# Calculated band gaps of crystals that contain indium

In this exercise we work with 18 crystals that contain indium, whose band gaps were computed at the HSEsol level in the unnamed plane-wave code. The crystal structures used here had previously been relaxed with PBE. Unlike the other columns, the mean atomic mass comes from the chemical formula, not from the calculations.

```
crystal             mean atomic mass (u)  band gap (eV)
ZnIn2O4 (spinel)                      51           2.62
Al2In6SbN7 (Cm)                       60           0.00
InCuSe2 (I-42d)                       84           0.52
GaIn3P4 (Cm)                          67           1.17
InCuO2 (R3m)                          53           0.00
Al2Ga3InN6 (Cm)                       38           2.82
Ga4In3Sb4As3 (R3m)                    95           0.00
Y3In2N5 (R-3m)                        57           2.46
ScInCu2O4 (P-3m1)                     44           1.85
AlIn4Sb3As2 (R3m)                    100           0.00
GaInSb2 (R3m)                        107           0.00
YInO3 (R32)                           50           3.91
InAs (zinc blende)                    95           0.00
In2CdO4 (spinel)                      58           2.23
Sc3Al2InN6 (Cm)                       32           3.45
YSc2In2N5 (R3m)                       48           2.25
Cs2InTlCl6 (R3m)                      80           1.09
ScIn2N3 (Cmc2_1)                      53           1.84
```

Next, set mean atomic mass against band gap. On the whole, the crystals with a higher mean atomic mass are those with a smaller band gap. GaIn3P4 runs against this trend. Its mean atomic mass is higher than that of InCuO2 (67 u against 53 u), yet its band gap is larger (1.17 eV against 0.00 eV). We find a further exception in ZnIn2O4 and ScInCu2O4. Although ZnIn2O4 has the higher mean atomic mass of the two, 51 u compared with 44 u, its band gap (2.62 eV) is larger than that of ScInCu2O4 (1.85 eV). If only the 4 crystals that contain antimony are taken, the mean band gap is 0.00 eV. Without them it is 1.87 eV.

Not all of the crystals here need be makeable, and calculations of this kind cannot settle that. Some exist only on paper.